### Calculated density and volume per atom for crystals that contain ruthenium

We have now calculated the density and volume per atom for 8 crystals that contain ruthenium, using PBEsol+D3(BJ)+ATM in GPAW, and the results are collected in the table. Unlike the other columns, the mean atomic mass comes straight from the formula rather than from the calculations.

| crystal | structure | density (g/cm³) | mean atomic mass (u) | volume per atom (Å³) |
|---|---|---|---|---|
| AlRu | CsCl type | 8.22 | 64.03 | 12.94 |
| RuSi | CsCl type | 8.83 | 64.58 | 12.15 |
| NbRu | CsCl type | 10.67 | 96.99 | 15.10 |
| NbRu | Cmmm | 10.76 | 96.99 | 14.97 |
| NbRu3 | Cu3Au type | 11.77 | 99.03 | 13.97 |
| TaRu | CsCl type | 15.40 | 141.01 | 15.20 |
| TaRu | P4/mmm | 15.47 | 141.01 | 15.14 |
| Ta3Ru | Fm-3m | 16.75 | 160.98 | 15.96 |

At the top end of the volume per atom column is Ta3Ru (15.96 Å³), and at the bottom end is RuSi (12.15 Å³). On the whole, the mean atomic mass follows the volume per atom upward, although some crystals may not fit the trend. Compare NbRu (CsCl type) with NbRu3. The volume per atom is larger for NbRu (CsCl type) (15.10 Å³ against 13.97 Å³), but the mean atomic mass of NbRu (CsCl type) is lower (96.99 u against 99.03 u).